The table below collects the formation energy, volume per atom and density for 9 crystals that contain hafnium, computed with LAK in VASP. One column doesn't come from the calculations at all. The mean atomic mass follows directly from each formula.

| crystal | structure | mean atomic mass (u) | formation energy (eV/atom) | volume per atom (Å³) | density (g/cm³) |
|---|---|---|---|---|---|
| HfAu2 | I4/mmm | 190.81 | −0.4796 | 19.13 | 16.6 |
| HfAlPd2 | P6_3/mmc | 104.58 | −0.7098 | 17.43 | 10.0 |
| HfGeN2 | P4/mmm | 69.78 | −0.4501 | 12.03 | 9.6 |
| HfNb2C3 | P-3m1 | 66.72 | −0.7418 | 11.99 | 9.2 |
| HfCr2N3 | I4/mmm | 54.08 | −1.1287 | 10.38 | 8.7 |
| Hf3SnO8 | C222 | 65.18 | −3.4474 | 14.01 | 7.7 |
| Hf3TiO8 | C222 | 59.28 | −3.8024 | 13.48 | 7.3 |
| HfCdMoO6 | P312 | 53.65 | −2.5747 | 13.07 | 6.8 |
| HfSiGe2 | P-4m2 | 87.96 | 0.3963 | 26.13 | 5.6 |

- Of all the crystals here, HfSiGe2 gives the largest volume per atom, 26.13 Å³, and HfCr2N3 the smallest volume per atom, 10.38 Å³.
- On the whole, mean atomic mass and volume per atom go up together, in the sense that crystals whose mean atomic mass is higher mostly have a larger volume per atom.
- Not every pair fits. With 69.78 u, HfGeN2 has a higher mean atomic mass than Hf3SnO8 (65.18 u), and still its volume per atom of 12.03 Å³ is smaller than that of Hf3SnO8, 14.01 Å³.